Density of states near the Fermi level, formation energy and mean nearest-neighbour distance for a set of crystals that contain titanium

In the following table, 14 crystals that contain titanium are compared by their density of states near the Fermi level, formation energy and mean nearest-neighbour distance, each value calculated with PBE in VASP.

```
crystal	DOS within 0.2 eV of the Fermi level (states/eV per atom)	formation energy (eV/atom)	mean nearest-neighbour distance (Å)
Ti2P4Te (P-6m2)	0.49	0.018	2.413
TiCo (WC type)	1.39	-0.031	2.517
Hf2TiMoSi4 (Pmm2)	0.65	-0.366	2.648
TiTaNb2Si4 (Pmm2)	0.46	-0.370	2.602
ZrTiSi2Ge2 (F222)	0.37	-0.473	2.655
TiVSi4 (F222)	0.34	-0.506	2.502
HfTi2PbS6 (P4/mmm)	0.57	-0.723	2.540
Ti4WC5 (R-3m)	0.24	-0.733	2.163
Ti3Nb2C2N3 (R3m)	0.42	-1.176	2.167
Ti2CN (R-3m)	0.34	-1.348	2.143
Ti5C2N3 (Immm)	0.37	-1.423	2.126
Ti2NbN3 (Immm)	0.44	-1.502	2.128
Ti5CN4 (Immm)	0.39	-1.587	2.125
TiAlBi2O6 (P4/mmm)	0.29	-1.994	2.074
```

Ti2P4Te has the highest formation energy in the table, 0.018 eV/atom, and TiAlBi2O6 the lowest formation energy, -1.994 eV/atom. On the whole, a higher formation energy goes with a larger mean nearest-neighbour distance in this table. Ti2P4Te and ZrTiSi2Ge2 run against this tendency: the formation energy of Ti2P4Te is higher (0.018 eV/atom against -0.473 eV/atom), yet its mean nearest-neighbour distance is smaller (2.413 Å against 2.655 Å). Averaged over the 5 crystals that contain nitrogen, the formation energy is -1.407 eV/atom. For the remaining crystals the mean is -0.575 eV/atom.